# Results for crystals that contain lithium: volume per atom and density

In this table you will find 9 crystals that contain lithium. I computed their volume per atom and density with PBEsol, running CP2K 2026.2. One column differs from the others: the mean atomic mass is given by the formula, not by the calculations.

| crystal | mean atomic mass (u) | volume per atom (Å³) | density (g/cm³) |
|---|---|---|---|
| Li2NbBiO6 (Amm2) | 41.18 | 15.126 | 4.5 |
| NaLiCl2 (P4/mmm) | 25.21 | 19.769 | 2.1 |
| LiBiS2 (P4/mmm) | 70.01 | 21.660 | 5.4 |
| LiMg (CsCl type) | 15.62 | 20.248 | 1.3 |
| Li2TlSb (Heusler) | 85.00 | 21.505 | 6.6 |
| LiAu (I4_1/amd) | 101.95 | 15.599 | 10.9 |
| LiMgAuPd (F-43m) | 83.66 | 15.703 | 8.8 |
| LiMg (P4/mmm) | 15.62 | 19.972 | 1.3 |
| LiCNO (R3m) | 12.24 | 10.867 | 1.9 |

In this set, the mean atomic mass and the volume per atom appear to vary independently of each other. The volume per atom ranges from 10.867 Å³ for LiCNO up to 21.660 Å³ for LiBiS2.